### The change in volume per atom, maximum gap near the Fermi level and distance to the site's neighbours of point defects in crystals that contain aluminium

For 8 point defects in crystals that contain aluminium, the change in volume per atom, maximum gap near the Fermi level and distance to the site's neighbours come from calculations with PBEsol in Quantum ESPRESSO 7.5. The table collects them.

| crystal | crystal structure | defect | change in volume (%) | max. gap near the Fermi level (eV) | mean distance to neighbours (Å) |
|---|---|---|---|---|---|
| LaAlO3 | R-3c | Sr-doped, cell of 40 atoms | -0.069 | 4.0 | 2.7128 |
| YAlIn2N4 | Pm | Cd-doped, cell of 32 atoms | -0.831 | 0.8 | 2.2737 |
| AlGa2In3P6 | P3m1 | Cd-doped, cell of 36 atoms | 0.861 | 0.6 | 2.5318 |
| Al3Ga2In3N8 | P3m1 | Cd-doped, cell of 48 atoms | 1.146 | 0.6 | 2.2052 |
| AlGaIn2O6 | P-6m2 | 16.7% F | 6.351 | 1.0 | 1.9676 |
| ScAlIn2N4 | Pm | 12.5% O | 1.000 | 0.7 | 2.1315 |
| ScAlGa2N4 | P-42m | Sn-doped, cell of 32 atoms | 3.225 | 2.1 | 2.1113 |
| AlAgO2 | P6_3/mmc | P-doped, cell of 32 atoms | 5.131 | 0.3 | 2.4431 |

Sr-doped LaAlO3 has the largest maximum gap near the Fermi level in the table, 4.0 eV. P-doped AlAgO2 has the smallest, 0.3 eV. The change in volume per atom does not follow the maximum gap near the Fermi level in any clear way here. Of the crystals in the table, 5 contain indium. They average 0.7 eV in maximum gap near the Fermi level. The remaining crystals average 2.1 eV.